### Data on crystals of space group Immm: mean nearest-neighbour distance, density and minimum optical phonon frequency

This table gives mean nearest-neighbour distance, density and minimum optical phonon frequency for 6 crystals of space group Immm. They were computed in VASP 6.6.1 at the PBEsol level.

| crystal | mean nearest-neighbour distance (Å) | density (g/cm³) | min. optical phonon at Γ (cm⁻¹) |
|---|---|---|---|
| Sc2BN3 | 1.96 | 4.12 | −564 |
| YGa2N3 | 2.12 | 6.68 | −253 |
| YAl2N3 | 2.07 | 4.86 | −210 |
| Ba2CuO3 | 2.19 | 6.33 | 88 |
| SrS2 | 2.42 | 3.28 | 115 |
| YIn2N3 | 2.32 | 7.58 | 123 |

YIn2N3 has the highest minimum optical phonon frequency, 123 cm⁻¹, while Sc2BN3 has the lowest, −564 cm⁻¹. Where the minimum optical phonon frequency is higher, the mean nearest-neighbour distance is mostly larger too. YAl2N3 departs from this pattern relative to YGa2N3. Its minimum optical phonon frequency is higher, −210 cm⁻¹ against −253 cm⁻¹, while its mean nearest-neighbour distance is smaller, 2.07 Å against 2.12 Å. The minimum optical phonon frequency follows no steady trend in the series YAl2N3 −210 cm⁻¹, YGa2N3 −253 cm⁻¹, YIn2N3 123 cm⁻¹. Phonon frequencies listed with a minus sign are imaginary. Their presence means the structure is not stable in this form.